The values in the table were not taken from experiment but calculated with rVV10 in VASP: they gave the mean nearest-neighbour distance and Fermi velocity of 7 crystals that contain zirconium. The mean atomic mass needed no calculation of the kind described above, since it followed from the formula alone.

```
crystal  structure  mean atomic mass (u)  mean nearest-neighbour distance (Å)  mean Fermi velocity (×10⁵ m/s)
ZrHfN2         R3m                    74                                2.135                            6.07
ZrC      rock salt                    52                                2.371                            5.54
ZrGeSnC        R3m                    74                                2.358                            6.69
ZrNbN2      P4/mmm                    53                                2.273                            7.87
ZrCu        P4/nmm                    77                                2.750                            4.73
ZrIn        P4/nmm                   103                                3.041                            3.01
ZrTe2    CdI2 type                   115                                2.942                            3.95
```

Of all entries, ZrNbN2 had the highest Fermi velocity (7.87 ×10⁵ m/s) and ZrIn the lowest Fermi velocity (3.01 ×10⁵ m/s). The table showed a tendency for the mean nearest-neighbour distance to be smaller in crystals whose Fermi velocity was higher. Comparing ZrGeSnC with ZrHfN2 gave a counterexample. The Fermi velocity of ZrGeSnC, 6.69 ×10⁵ m/s, was higher than that of ZrHfN2, 6.07 ×10⁵ m/s, whereas its mean nearest-neighbour distance, 2.358 Å, was larger than the 2.135 Å found for ZrHfN2.